**Calculated change in volume per atom and substitution energy of point defects in crystals that contain tungsten**

The change in volume per atom and substitution energy of 21 point defects in crystals that contain tungsten were computed with PET-OMAD-S in UPET 0.3.1. The table collects the results.

| crystal | crystal structure | defect | change in volume (%) | substitution energy (eV) |
|---|---|---|---|---|
| NbWMoC3 | P3m1 | N-doped, cell of 24 atoms | -0.46 | -1.756 |
| TaWSi4 | Cmmm | Ti-doped, cell of 36 atoms | -0.34 | -0.144 |
| WSiGe | Pmmn | Al-doped, cell of 24 atoms | -0.10 | -0.467 |
| AgW4 | I4/mmm | Au-doped, cell of 25 atoms | -0.04 | -0.867 |
| WC | WC type | B-doped, −3% biaxial strain in the (0001) plane, cell of 36 atoms | 0.29 | 0.301 |
| W2C | P-31m | B-doped, cell of 27 atoms | 0.51 | -0.151 |
| WMoSi4 | P2 | Ta-doped, cell of 36 atoms | 0.60 | -0.414 |
| W3Si5Ge | Fmm2 | Ga-doped, cell of 27 atoms | 0.60 | 0.555 |
| WSi2 | I4/mmm | Pd-doped, cell of 27 atoms | 0.61 | 1.731 |
| WP2 | C2/m | Se-doped, cell of 36 atoms | 0.74 | 1.094 |
| WMoSi2C4 | P3m1 | Ga-doped, cell of 32 atoms | 1.14 | 1.629 |
| HfWO5 | Pmma | Ta-doped, cell of 28 atoms | 1.35 | -1.104 |
| IrWO4 | Cmmm | In-doped, cell of 24 atoms | 1.52 | 0.953 |
| TiPd2WSi4 | P4/mmm | Cd-doped, cell of 32 atoms | 1.61 | 2.017 |
| TiW3C2N2 | P3m1 | P-doped, cell of 32 atoms | 2.71 | 1.778 |
| Ta2WMoC4 | Amm2 | S-doped, cell of 24 atoms | 2.82 | -0.948 |
| Nb2WSi3C6 | P3m1 | As-doped, cell of 48 atoms | 2.87 | 1.812 |
| W2B | I4/mcm | Ga-doped, cell of 24 atoms | 2.97 | 2.250 |
| WN | WC type | Se-doped, cell of 36 atoms | 3.92 | 4.242 |
| WMoN2 | Pmm2 | Bi-doped, cell of 32 atoms | 4.05 | 4.031 |
| WSiC2 | P6_3mc | Bi-doped, cell of 32 atoms | 4.10 | 4.096 |

In general, a larger change in volume per atom goes with a higher substitution energy, with some exceptions. Compare Ta-doped HfWO5 and B-doped WC. The change in volume per atom is 1.35 % for Ta-doped HfWO5 and 0.29 % for B-doped WC. The substitution energy of Ta-doped HfWO5, -1.104 eV, is nevertheless lower than that of B-doped WC, 0.301 eV.